Calculated densities, crystals that contain niobium

The following table holds densities of 8 crystals that contain niobium, as computed with PBEsol in the unnamed code. The column of mean atomic mass comes from the chemical formula alone.

| crystal | density (g/cm³) | mean atomic mass (u) |
|---|---|---|
| NbSi3Ge2C2 (P3m1) | 4.61 | 43 |
| TaNbO5 (Pmn2_1) | 6.07 | 51 |
| Zr2Nb2CN3 (P4mm) | 7.76 | 53 |
| Nb6PbS16 (Amm2) | 4.19 | 56 |
| Ta2NbAl12W (Pmmm) | 6.48 | 60 |
| Hf6NbC4N3 (R3m) | 12.65 | 90 |
| HfTaNb2C2 (P3m1) | 11.10 | 95 |
| TaNbRu3W (P4mm) | 13.81 | 127 |

For the density, TaNbRu3W leads the table with 13.81 g/cm³, and Nb6PbS16 comes last with 4.19 g/cm³. The table shows the mean atomic mass mostly following the density: higher density, higher mean atomic mass. Not every pair follows the pattern. For TaNbO5 and Nb6PbS16, the densities are 6.07 g/cm³ and 4.19 g/cm³, so TaNbO5 has the higher density, yet the mean atomic masses are 51 u and 56 u, and the mean atomic mass of TaNbO5 is the lower one. The larger volume per atom explains why Nb6PbS16 is less dense than TaNbO5 despite its heavier atoms. The volume per atom is 22.0 Å³ for Nb6PbS16 and 13.8 Å³ for TaNbO5, and density equals mean atomic mass over volume per atom.